# Computed shear modulus and mean nearest-neighbour distance of crystals of space group Pm-3m

The table lists 11 crystals of space group Pm-3m. For each, it gives the shear modulus and mean nearest-neighbour distance. The values were calculated with SevenNet-0 in SevenNet.

| crystal | shear modulus (GPa) | mean nearest-neighbour distance (Å) |
|---|---|---|
| Sn3PbS4 | 20.25 | 2.9423 |
| Hf4CN3 | 111.07 | 2.2819 |
| Na3AuO | 19.80 | 2.5118 |
| Sn4As3P | 27.56 | 2.8853 |
| Ti3TaC4 | 142.50 | 2.1880 |
| Bi | 20.49 | 3.2794 |
| Al4AsP3 | 57.93 | 2.5671 |
| Pb4Se3S | 19.88 | 3.0838 |
| Y4PS3 | 35.40 | 2.7861 |
| Zr3VC4 | 143.70 | 2.3113 |
| Pb4SeS3 | 22.14 | 3.0311 |

Mean nearest-neighbour distance and shear modulus tended to move in opposite directions. A larger mean nearest-neighbour distance usually came with a lower shear modulus. The tendency failed for Pb4SeS3 and Na3AuO. Pb4SeS3 had a larger mean nearest-neighbour distance (3.0311 Å against 2.5118 Å). But its shear modulus of 22.14 GPa was higher than the 19.80 GPa of Na3AuO.

The shear modulus was highest for Zr3VC4 (143.70 GPa) and lowest for Na3AuO (19.80 GPa). Among the crystals that contain carbon, 3 in all, the shear modulus averaged 132.42 GPa. The remaining crystals averaged 27.93 GPa.